This exercise uses 11 sheets that contain sulfur. Their effective electron mass and minimum direct gap come from calculations with PBE+D3(BJ) in the unnamed code.

```
crystal             form  electron mass (mₑ)  minimum direct gap (eV)
CaBiS2F     single layer                0.11                    0.783
Sb4Se3S3    single layer                0.15                    0.828
In6Se5S         2 layers                0.16                    1.143
SiSeS       single layer                0.25                    1.426
InS             5 layers                0.30                    1.368
ZrHf2Te2S4  single layer                0.38                    1.077
HfS2        single layer                0.42                    2.054
GaS             4 layers                0.50                    1.849
WS2             4 layers                0.63                    1.683
NbReMoS6        3 layers                0.82                    1.098
SiS2            3 layers                0.84                    3.219
```

Of all the crystals, SiS2 has the largest minimum direct gap. It is 3.219 eV. At the other end stands CaBiS2F, with 0.783 eV. There is a trend. A larger minimum direct gap tends to go with a larger effective electron mass. Not every pair follows the trend. Take SiSeS and NbReMoS6, with a minimum direct gap of 1.426 eV and 1.098 eV. The effective electron mass values are 0.25 mₑ and 0.82 mₑ. So the effective electron mass of SiSeS is smaller, against the trend. In6Se5S and ZrHf2Te2S4 give a second exception. In6Se5S has the larger minimum direct gap, 1.143 eV against 1.077 eV. Yet its effective electron mass is smaller, at 0.16 mₑ against 0.38 mₑ for ZrHf2Te2S4. ZrHf2Te2S4 and NbReMoS6 have nearly the same minimum direct gap, 1.077 eV and 1.098 eV. Their effective electron mass differs clearly: 0.38 mₑ against 0.82 mₑ.